## Table of maximum shift of a host atom and outward shift of the neighbours for tellurium vacancies

Calculated values of maximum shift of a host atom and outward shift of the neighbours are given below for 10 tellurium vacancies. All were obtained with Stillinger-Weber in LAMMPS 22 Jul 2025.

| crystal | crystal structure | defect | max. shift of a host atom (Å) | mean outward shift of neighbours (Å) |
|---|---|---|---|---|
| Cd3HgTe2Se2 | P3m1 | Te vacancy (next to 1 Cd and 3 Hg), cell of 31 atoms | 0.089 | -0.059 |
| ZnCdTe2 | R3m | Te vacancy (next to 3 Cd and 1 Zn), cell of 27 atoms | 0.122 | -0.085 |
| Zn3Te2S | P3m1 | Te vacancy (site 2 of 4), cell of 35 atoms | 0.131 | -0.082 |
| Zn2TeSe | R3m | Te vacancy, +0.5% biaxial strain in the (0001) plane, cell of 27 atoms | 0.136 | -0.086 |
| Zn3TeSeS | P3m1 | Te vacancy, cell of 23 atoms | 0.149 | -0.106 |
| Cd6Te2SeS3 | P3m1 | Te vacancy (site 1 of 2), cell of 35 atoms | 0.207 | -0.148 |
| Zn4CdTe4Se | R3m | Te vacancy (site 2 of 4), cell of 29 atoms | 0.211 | -0.159 |
| Cd4Te3Se | R3m | Te vacancy, −3% biaxial strain in the (111) plane, cell of 31 atoms | 0.212 | -0.146 |
| ZnHgTeS | P3m1 | Te vacancy, cell of 35 atoms | 2.767 | -0.758 |
| Cd2HgTe2Se | P3m1 | Te vacancy (next to 3 Cd and 1 Hg), cell of 23 atoms | 2.789 | -0.780 |

At the ends of the range of the maximum shift of a host atom stand the Te vacancy in Cd2HgTe2Se (2.789 Å) and the Te vacancy in Cd3HgTe2Se2 (0.089 Å). On the whole, the maximum shift of a host atom is smaller where the outward shift of the neighbours is larger, although the tendency is not strict.

One departure from this is found for the Te vacancy in Zn3Te2S compared with the Te vacancy in ZnCdTe2. The outward shift of the neighbours is larger for the Te vacancy in Zn3Te2S (-0.082 Å against -0.085 Å), but the maximum shift of a host atom is larger (0.131 Å against 0.122 Å). Among the 3 crystals that contain mercury, the maximum shift of a host atom averages 1.882 Å, against 0.167 Å among the others.